# Computed lattice parameters a for crystals with the antifluorite structure that contain hydrogen

We calculated the lattice parameters a of 6 crystals with the antifluorite structure that contain hydrogen. The method was PBE, and the runs were done in VASP. The mean atomic mass needs no calculation of this kind. You can read it off the formula.

```
crystal	a (Å)	mean atomic mass (u)
Rh2H	5.150	69
Mg2H	5.889	17
Al2H	5.499	18
Hf2H	5.826	119
Ta2H	5.518	121
H2Se	4.896	27
```

Sorting by lattice parameter a does not sort the mean atomic mass. The two look unrelated in this set of crystals. Compare Al2H and Ta2H. Their lattice parameter a is nearly the same, 5.499 Å and 5.518 Å. Their mean atomic mass is clearly different, 18 u and 121 u.